### Crystals that contain oxygen: band gap, density and maximum zone-centre phonon frequency without LO shift

Each row of the table is one of 6 crystals that contain oxygen. The columns give the band gap, density and maximum zone-centre phonon frequency without LO shift. These are results of r2SCAN+rVV10 calculations in the unnamed code.

| crystal | structure | band gap (eV) | density (g/cm³) | max. phonon at Γ, no LO shift (cm⁻¹) |
|---|---|---|---|---|
| TiSiO4 | P6_3mc | 4.593 | 1.90 | 1154.4 |
| WMoO6 | Pmn2_1 | 1.723 | 6.35 | 1066.0 |
| MgSiO3 | R-3 | 7.121 | 3.83 | 802.1 |
| Ba2ZrTiO6 | Amm2 | 3.228 | 6.08 | 718.0 |
| MgPb3O4 | P4/mmm | 0.000 | 8.75 | 622.7 |
| ZnPb3O4 | I4mm | 2.048 | 8.33 | 548.6 |

No crystal in the table has a band gap above that of MgSiO3, which is 7.121 eV. No crystal has one below that of MgPb3O4, which is 0.000 eV. Compare the density with the band gap. Where the density is higher, the band gap tends to be smaller. The tendency does not hold for MgSiO3 and TiSiO4. The density of MgSiO3 is 3.83 g/cm³, that of TiSiO4 is 1.90 g/cm³. The band gap of MgSiO3 is 7.121 eV, that of TiSiO4 is 4.593 eV, so it is larger for MgSiO3.